This table collects calculated volume per atom, band gap on the k-point mesh and formation energy for 10 crystals that contain calcium. The calculations were carried out in VASP 6.6.1 with PBE+U. Zero stands for any gap under 0.1 eV.

```
crystal             volume per atom (Å³)  gap on the k-point mesh (eV)  formation energy (eV/atom)
CaMnCO5 (Cm)                        13.6                           0.0                      -2.202
Ca3Co2O6 (R-3c)                     11.4                           0.8                      -2.422
Sr3CaMn4O12 (C2)                    11.5                           0.0                      -2.460
Ca2CoMoO6 (I4/m)                    11.8                           1.7                      -2.502
Ca3MnInO6 (C2/c)                    12.8                           1.3                      -2.682
CaMnB3O7 (Cmme)                      9.2                           0.8                      -2.837
NaCaNiF6 (P-31c)                    13.7                           2.4                      -2.962
Rb4CaFe3F12 (R-3m)                  17.2                           3.5                      -3.015
CaLa2VO6 (R-3)                      13.7                           1.8                      -3.387
Ba3CaMn4F16 (Cm)                    16.2                           3.5                      -3.568
```

The volume per atom ranges from 9.2 Å³ for CaMnB3O7 up to 17.2 Å³ for Rb4CaFe3F12. Broadly speaking, the volume per atom and the band gap on the k-point mesh rise together, though there are some exceptions.

CaMnCO5 and Ca3Co2O6 are a case where the tendency fails, since CaMnCO5 has the larger volume per atom (13.6 Å³ compared with 11.4 Å³) but a band gap on the k-point mesh that is smaller (0.0 eV compared with 0.8 eV). A further exception is found with Sr3CaMn4O12 and CaMnB3O7. Here Sr3CaMn4O12 has the larger volume per atom (11.5 Å³ against 9.2 Å³), yet its band gap on the k-point mesh is smaller than that of CaMnB3O7 (0.0 eV against 0.8 eV).